# Crystals that contain gallium: volume per atom and band gap

For 14 crystals that contain gallium I calculated the volume per atom and band gap with AM05, using SIESTA, and collected the results below. Mean atomic mass comes from the formula alone, not from the calculations.

| crystal | structure | mean atomic mass (u) | volume per atom (Å³) | band gap (eV) |
|---|---|---|---|---|
| Al3GaO6 | Cm | 24.7 | 9.84 | 3.6 |
| AlGa2N3 | I-4m2 | 34.7 | 11.16 | 2.5 |
| YGaN2 | R-3m | 46.7 | 11.91 | 1.4 |
| ScAlGaIn3N6 | Cm | 47.5 | 13.87 | 1.0 |
| Sc2AlGaN4 | Cm | 30.3 | 10.18 | 0.9 |
| Ga2InN3 | I-4m2 | 49.4 | 12.86 | 0.7 |
| Ga3In5Se8 | C2 | 88.4 | 26.60 | 0.5 |
| AlGaIn4N6 | P3 | 53.3 | 14.06 | 0.5 |
| Ga3In5S8 | C2 | 65.0 | 23.83 | 0.4 |
| GaIn10Sn | C2 | 111.4 | 25.65 | 0.0 |
| AlGa7Sb4As4 | Pm | 81.4 | 26.24 | 0.0 |
| LiGaGe | P6_3mc | 49.8 | 17.17 | 0.0 |
| GaInCu2Se4 | I-42m | 78.4 | 23.58 | 0.0 |
| GaInAg9Bi | P3m1 | 113.7 | 18.27 | 0.0 |

The volume per atom runs from 9.84 Å³ for Al3GaO6 up to 26.60 Å³ for Ga3In5Se8. On the whole, mean atomic mass goes up with volume per atom: where the volume per atom is larger, the mean atomic mass tends to be higher too. This does not hold for AlGa7Sb4As4 and GaInAg9Bi, though: the volume per atom of AlGa7Sb4As4 is larger (26.24 Å³ compared with 18.27 Å³), yet its mean atomic mass is lower than that of GaInAg9Bi (81.4 u compared with 113.7 u). The 6 crystals that contain nitrogen have a mean volume per atom of 12.34 Å³, the others one of 21.40 Å³.